Computed net spin moments per atom of selected crystals that contain carbon

The net spin moments per atom given here for 7 crystals that contain carbon are calculated values (PBEsol, CP2K). Structural relaxation was carried out beforehand with PBE. The mean atomic mass in the table is determined by the composition alone and is not an output of the calculations.

| crystal | structure | mean atomic mass (u) | net moment per atom (μB) |
|---|---|---|---|
| FeBC | P6_3mc | 26.22 | 0.9 |
| NbCrCN | R3m | 42.73 | 0.5 |
| Nb4CrCN4 | R3m | 49.17 | 0.2 |
| V3C2F | P-4m2 | 32.64 | 0.3 |
| CeB2C2 | P4/mbm | 37.15 | 0.0 |
| CoCuC2 | Amm2 | 36.63 | 0.0 |
| TiCrCN | Pmmm | 31.47 | 0.0 |

The data give no indication of a systematic dependence of the net spin moment per atom on the mean atomic mass.